## Table of elastic constant C33, volume per atom and elastic constant C12 for crystals that contain arsenic

The table lists the elastic constant C33, volume per atom and elastic constant C12 of 14 crystals that contain arsenic, calculated with PET-OMAD-S in UPET.

| crystal | structure | C33 (GPa) | volume per atom (Å³) | C12 (GPa) |
|---|---|---|---|---|
| GaIn2SbAs2 | P3m1 | 99.31 | 28.422 | 31.8 |
| SrAs2C | R-3m | 42.93 | 33.258 | 24.7 |
| CdRuAsP | R3m | 90.76 | 21.031 | 128.2 |
| AgGeAs | P4_2/mmc | 95.76 | 21.971 | 42.8 |
| Ga4AsP3 | I-42m | 111.49 | 20.712 | 54.2 |
| Li2Ga2InAs | P3m1 | 69.56 | 19.131 | 49.4 |
| HgAs2 | I4_122 | 76.46 | 25.362 | 31.4 |
| Nb6WAs5C2 | P3m1 | 402.78 | 15.102 | 109.1 |
| WAsSe4 | I4_1/a | 139.73 | 21.320 | 54.4 |
| AlIn2AsN2 | I-4m2 | 126.48 | 16.834 | 95.4 |
| TaAgAs2 | R-3m | 165.52 | 17.952 | 63.9 |
| Ga4Sb2AsP | R3m | 113.82 | 24.824 | 36.8 |
| GaIn4SbAs4 | I-4m2 | 71.76 | 28.294 | 25.9 |
| Li2TaAsO6 | P4/m | 460.48 | 10.321 | 134.8 |

The elastic constant C33 and the elastic constant C12 largely increase together: the higher the elastic constant C12, the higher the elastic constant C33 in most cases. An exception to this tendency is CdRuAsP: its elastic constant C12 is higher than that of WAsSe4 (128.2 GPa against 54.4 GPa), yet its elastic constant C33 is lower (90.76 GPa against 139.73 GPa). Likewise, a higher elastic constant C12 is obtained for Li2Ga2InAs than for GaIn2SbAs2 (49.4 GPa against 31.8 GPa), while the elastic constant C33 of Li2Ga2InAs, at 69.56 GPa, is lower than the 99.31 GPa computed for GaIn2SbAs2.